For 6 crystals that contain selenium, the net spin moment per atom and density of states near the Fermi level were obtained from MS2 calculations in GPAW and are collected in the following table. All calculations were performed on geometries previously relaxed with PBE+D3(BJ). The mean atomic mass was obtained from the formula and not from the calculations.

| crystal | structure | net moment per atom (μB) | mean atomic mass (u) | DOS within 0.2 eV of the Fermi level (states/eV per atom) |
|---|---|---|---|---|
| VSe2 | CdI2 type | 0.33 | 69.63 | 0.4 |
| VSn2Se4S2 | C2/m | 0.14 | 74.26 | 0.4 |
| Re2TeSe2S | P3m1 | 0.08 | 115.00 | 0.7 |
| ReTeSe | P-6m2 | 0.07 | 130.93 | 0.9 |
| ReWSe4 | P-6m2 | 0.02 | 114.32 | 0.6 |
| ReWTe2Se2 | P-6m2 | 0.00 | 130.53 | 0.4 |

Of all entries, VSe2 shows the largest net spin moment per atom (0.33 μB) and ReWTe2Se2 the smallest (0.00 μB). A tendency for the net spin moment per atom to be smaller in crystals whose mean atomic mass is higher can be seen in the table. A deviation is observed for Re2TeSe2S compared with ReWSe4. Its mean atomic mass is higher (115.00 u against 114.32 u), but its net spin moment per atom (0.08 μB) is larger than that of ReWSe4 (0.02 μB). For the 3 crystals that contain tellurium, the net spin moment per atom averages 0.05 μB, against 0.16 μB for all other entries.